For 10 crystals that contain gallium, the elastic constant C12, mean nearest-neighbour distance and Poisson's ratio were calculated with SevenNet-0 using SevenNet, and the results are collected in the table below.

```
crystal	structure	C12 (GPa)	mean nearest-neighbour distance (Å)	Poisson's ratio
Ti2GaCuO6	R3	168	1.9219	0.357
GaSbO4	P3_121	16	1.8633	0.277
ZnGa2O4	spinel	140	2.0087	0.329
Mg2GaAgS4	I-42m	46	2.3853	0.348
CsGaCl3	cubic perovskite	18	2.8261	0.283
GaInSn2O6	R3	130	2.0935	0.353
Ga2O3	R-3	149	1.9352	0.305
Sc3GaInN5	R3m	150	2.2350	0.338
Ga7As2P5	R3m	49	2.3872	0.317
GaMo4P2C	P-3m1	204	2.3479	0.399
```

- The largest mean nearest-neighbour distance in the table belongs to CsGaCl3, at 2.8261 Å, and the smallest to GaSbO4, at 1.8633 Å.
- In this table, the mean nearest-neighbour distance and the elastic constant C12 show no clear relationship.
- Mg2GaAgS4 and GaMo4P2C have almost the same mean nearest-neighbour distance (2.3853 Å and 2.3479 Å) but clearly different values of elastic constant C12 (46 GPa and 204 GPa).